**Ionisation energy and electron affinity calculated for films that contain hafnium**

The table summarizes the ionisation energy and electron affinity computed for 13 films that contain hafnium, using the PBE method as implemented in CP2K. The crystal structures had been relaxed beforehand with PBEsol.

| crystal | crystal structure | film | ionisation energy (eV) | electron affinity (eV) |
|---|---|---|---|---|
| HfSiC2(11-20) | R3m | 6.6 Å | 3.790 | 2.942 |
| ZrHfSe4(100) | I-4m2 | 7.9 Å | 5.514 | 5.132 |
| Hf3As2S3(10-10) | P-62m | 6.2 Å | 3.643 | 3.544 |
| Y2HfGeO7(010) | Cm | 9.3 Å | 5.751 | 2.021 |
| Hf4P4C(100) | I4/mmm | 9.1 Å | 4.570 | 4.449 |
| Sr2HfSnO6(100) | I4/m | 11.4 Å | 6.135 | 3.492 |
| HfNiSi(110) | half-Heusler | 8.1 Å | 4.004 | 3.892 |
| ZrHfO4(100) | Pmmn | 5.4 Å | 4.794 | 2.187 |
| Hf2CoCuGe2(11-20) | R3m | 8.2 Å | 4.148 | 4.112 |
| CaHfO2F2(11-20) | R3m | 5.5 Å | 7.137 | 2.547 |
| HfGeO4(100) | Cmmm | 9.7 Å | 7.827 | 7.195 |
| HfO2(100) | P4_2/nmc | 10.7 Å | 5.746 | 1.864 |
| Hf2NiPtGe2(11-20) | R3m | 8.4 Å | 3.997 | 3.907 |

A clear connection between ionisation energy and electron affinity cannot be established from these data.